Survey of band gaps in crystals that contain sulfur

Calculations with LDA in CP2K gave the band gaps of the 10 crystals that contain sulfur shown below. All structures had been relaxed with PBEsol before these calculations. Unlike the other columns, the mean atomic mass requires no calculation, only the formula. It should be kept in mind that such calculations do not establish whether these crystals can all be made. Some exist only on paper.

```
crystal            band gap (eV)  mean atomic mass (u)
NaVS2 (R3m)                 0.00                 34.51
MnS (NiAs type)             0.00                 43.50
Mg5PbS6 (P3m1)              1.31                 43.42
FeAg2SnS4 (Fmm2)            0.00                 64.82
Mn5CdS (P4/mmm)             0.00                 59.88
Ga2Ag2SeS3 (Fmm2)           0.15                 66.29
MgIn2S4 (spinel)            1.60                 54.60
Al2CS (R3m)                 0.82                 24.51
MgZnHgS3 (P3m1)             0.00                 64.41
Mg3Hg3Se5S (P31m)           0.21                 91.80
```

No clear relation between band gap and mean atomic mass is apparent in this table.